## Crystals of space group P3m1: formation energy, elastic constant C33, maximum zone-centre phonon frequency without LO shift and mean nearest-neighbour distance

This table covers 10 crystals of space group P3m1. Their formation energy, elastic constant C33, maximum zone-centre phonon frequency without LO shift and mean nearest-neighbour distance were calculated with PET-MAD-S 1.6 using UPET 0.3.1.

```
crystal,formation energy (eV/atom),C33 (GPa),"max. phonon at Γ, no LO shift (cm⁻¹)",mean nearest-neighbour distance (Å)
TaVN,-0.942,400,560,2.070
TaSi2Ge2C,0.230,200,639,2.174
In6PN5,-0.083,201,576,2.188
In2CS,0.087,123,550,2.275
In3P2N,-0.136,158,516,2.355
GaAgTeSe,-0.357,84,277,2.494
Ti2AlRu,-0.241,259,350,2.612
MgHg2AsP,0.018,83,173,2.705
GeSnPb4,0.195,63,180,2.843
HgSnPbSe3,-0.404,70,151,2.952
```

- In this set the elastic constant C33 is highest for TaVN (400 GPa) and lowest for GeSnPb4 (63 GPa).
- A higher elastic constant C33 goes, on the whole, with a smaller mean nearest-neighbour distance.
- Against the trend, Ti2AlRu combines a higher elastic constant C33 than In2CS (259 GPa versus 123 GPa) with a larger mean nearest-neighbour distance (2.612 Å versus 2.275 Å).
- Among the 3 crystals that contain nitrogen, the elastic constant C33 averages 253 GPa. The remaining crystals average 126 GPa.